Calculations with revTPSS in VASP 6.6.1 provide the density and lattice parameter a of the 7 crystals of space group Fm-3m that contain indium compiled below.

```
crystal    density (g/cm³)  a (Å)
InAg7                10.51   8.19
InPt7                19.89   7.91
Ca3In                 3.04   8.01
In2Ni6C               9.42   7.48
Cs2AlInH6             4.15   8.72
InCu7                 9.28   7.37
InPd7                11.82   7.85
```

Cs2AlInH6 has the largest lattice parameter a in the table (8.72 Å), and InCu7 the smallest lattice parameter a (7.37 Å). The table reveals no consistent connection between density and lattice parameter a.